Below you'll find mean nearest-neighbour distance and Fermi velocity for 8 crystals that contain lanthanum. These are calculated values. I used GPAW 26.7.0 with MS2.

```
crystal,structure,mean nearest-neighbour distance (Å),mean Fermi velocity (×10⁵ m/s)
LaHg,CsCl type,3.3513,3.264
LaMg,CsCl type,3.4122,3.658
LaAg2,P6/mmm,2.9415,4.298
LaAg,CsCl type,3.2779,4.836
LaGa2,P6/mmm,2.7595,4.930
LaCu2,P6/mmm,2.6874,5.459
LaO,rock salt,2.5604,7.395
LaS,rock salt,2.9302,7.491
```

For Fermi velocity, LaS is at the top with 7.491 ×10⁵ m/s. LaHg is at the bottom with 3.264 ×10⁵ m/s. There is a rough inverse trend. A larger mean nearest-neighbour distance mostly comes with a lower Fermi velocity.

The trend breaks for LaS and LaCu2. Their mean nearest-neighbour distances are 2.9302 Å and 2.6874 Å, their Fermi velocities 7.491 ×10⁵ m/s and 5.459 ×10⁵ m/s. So LaS has the larger mean nearest-neighbour distance but a higher Fermi velocity. The mean nearest-neighbour distance is almost equal for LaAg2 (2.9415 Å) and LaS (2.9302 Å). The Fermi velocity is not. It is 4.298 ×10⁵ m/s for LaAg2 and 7.491 ×10⁵ m/s for LaS.